For each of 12 films with (010) faces that contain ruthenium, the table gives the surface energy and mean nearest-neighbour distance as calculated with SevenNet-l3i5 in SevenNet.

| crystal | crystal structure | film | surface energy (J/m²) | mean nearest-neighbour distance (Å) |
|---|---|---|---|---|
| RhRu3(010) | Pmmn | 8.6 Å | 2.3 | 2.6075 |
| AlRu3(010) | Immm | 4.3 Å | 2.1 | 2.5308 |
| PtRu2(010) | Immm | 3.8 Å | 1.9 | 2.5051 |
| Al6CoNi3Ru2(010) | Cmmm | 6.2 Å | 1.7 | 2.4819 |
| NiPtRu2(010) | C2/m | 4.0 Å | 2.1 | 2.4676 |
| NiRuGe2(010) | Pmn2_1 | 11.3 Å | 1.6 | 2.4117 |
| NiRuSiGe(010) | Pmn2_1 | 5.5 Å | 1.7 | 2.3972 |
| Co5NiRu(010) | Cm | 3.8 Å | 2.4 | 2.2699 |
| NbRuO4(010) | Cmmm | 9.9 Å | 0.8 | 2.0035 |
| RuWO4(010) | Cmmm | 10.3 Å | 0.8 | 1.9783 |
| Ir3RuO8(010) | Cmmm | 9.5 Å | 1.4 | 1.9636 |
| RuGeO4(010) | Cmmm | 6.3 Å | 0.9 | 1.8735 |

Crystals with a larger mean nearest-neighbour distance mostly have a higher surface energy as well. PtRu2(010) does not follow this: its mean nearest-neighbour distance is larger than that of Co5NiRu(010) (2.5051 Å against 2.2699 Å), yet its surface energy is lower (1.9 J/m² against 2.4 J/m²). The mean nearest-neighbour distance is largest for RhRu3(010) (2.6075 Å) and smallest for RuGeO4(010) (1.8735 Å).